What follows is a table of 14 films with (010) faces that contain gallium together with their surface energy, band gap and mean nearest-neighbour distance. The values are not measured but calculated, using PBEsol as implemented in GPAW.

```
crystal           crystal structure    film  surface energy (J/m²)  band gap (eV)  mean nearest-neighbour distance (Å)
Mn2GaB(010)                  Pmn2_1   6.5 Å                    1.7           0.00                               2.0948
ZrGa2(010)                     Cmmm   6.4 Å                    1.4           0.00                               2.7931
SrAl2Ga2(010)                  C2/m   6.6 Å                    0.9           0.00                               2.7696
Ca2GaSb(010)                   Amm2   4.6 Å                    0.9           0.00                               2.8594
Al3Ga2(010)                    Immm   6.2 Å                    0.8           0.00                               2.7965
Ga4As3P(010)                     Cm  10.1 Å                    0.7           0.73                               2.4057
BaScGa8(010)                   C2/m   9.2 Å                    0.6           0.00                               2.6721
AlGa2Sb2As(010)                Imm2   8.5 Å                    0.6           0.63                               2.5503
GaCuSeS(010)                     Cc  11.5 Å                    0.5           1.07                               2.2902
Ga2S3(010)                       Cc   6.4 Å                    0.4           2.04                               2.2646
GaIn3Sb2As2(010)                 Cm   4.4 Å                    0.4           1.23                               2.5657
GaCuTeSe(010)                    Cc  12.3 Å                    0.4           0.90                               2.4236
GaAgSeS(010)                     Cc   8.2 Å                    0.4           1.48                               2.3720
AlGaS3(010)                      Cm   5.4 Å                    0.3           1.72                               2.2431
```

Among these crystals the surface energy is highest for Mn2GaB(010), at 1.7 J/m², and lowest for AlGaS3(010), at 0.3 J/m². The surface energy broadly moves against the band gap, so that crystals whose band gap is larger tend to have a surface energy that is lower. The tendency does not hold everywhere. Compared with BaScGa8(010), Ga4As3P(010) has the larger band gap (0.73 eV against 0.00 eV) but a surface energy that is higher, 0.7 J/m² against 0.6 J/m². Averaged over the 4 crystals that contain sulfur, the surface energy comes to 0.4 J/m², compared with 0.8 J/m² for the remainder.